The table below lists the ionisation energy, mean nearest-neighbour distance and surface energy of 7 films with (100) faces, calculated with PBEsol in VASP 6.6.1.

```
crystal         crystal structure    film  ionisation energy (eV)  mean nearest-neighbour distance (Å)  surface energy (J/m²)
Mg4ZnO5(100)                 C2/m   8.6 Å                   4.340                               1.9643                   3.13
Mg5TeS4(100)                I-4m2   4.1 Å                   4.478                               2.3982                   0.46
Ga3As2P(100)                I-4m2   5.9 Å                   5.080                               2.3969                   0.79
Al5SbAs4(100)               I-4m2   4.1 Å                   5.082                               2.4250                   0.63
Al2InAs3(100)               I-4m2   6.2 Å                   5.133                               2.4934                   0.76
CdHgS2(100)                Pmn2_1   4.2 Å                   5.899                               2.4438                   0.25
CaLi2SiO4(100)              I-42m  10.1 Å                   6.880                               1.7939                   1.04
```

If you compare the mean nearest-neighbour distance and the surface energy column, you will see that a larger mean nearest-neighbour distance mostly goes with a lower surface energy. One exception is Al2InAs3(100), whose mean nearest-neighbour distance of 2.4934 Å is larger than the 2.3982 Å of Mg5TeS4(100), whilst its surface energy, 0.76 J/m², is higher than 0.46 J/m². Of all crystals in the table, Mg4ZnO5(100) has the highest surface energy (3.13 J/m²), and CdHgS2(100) has the lowest surface energy (0.25 J/m²).